For this report, 9 crystals of two elements were studied. Their mean nearest-neighbour distance, density and formation energy, as calculated with PET-OMat-S in UPET 0.3.1, are shown in the table.

```
crystal,mean nearest-neighbour distance (Å),density (g/cm³),formation energy (eV/atom)
RuMo3 (P2_1/m),2.699,10.45,0.2244
CrNi3 (R-3m),2.481,8.68,0.0507
Sc4Te3 (R-3m),2.920,5.11,-0.8857
ZnAl (CsCl type),2.762,4.73,0.1167
Li3La (Cu3Au type),3.369,2.45,0.2646
ReGe (P2_13),2.468,14.21,0.1227
Co2P (antifluorite),2.232,7.22,-0.5924
CuRu2 (P4/mmm),2.493,9.49,1.0569
Hf4Al3 (P6/mmm),2.780,9.84,-0.3595
```

The density and the formation energy do not seem to be related in any clear way for these crystals. The formation energy ranges from -0.8857 eV/atom for Sc4Te3 up to 1.0569 eV/atom for CuRu2.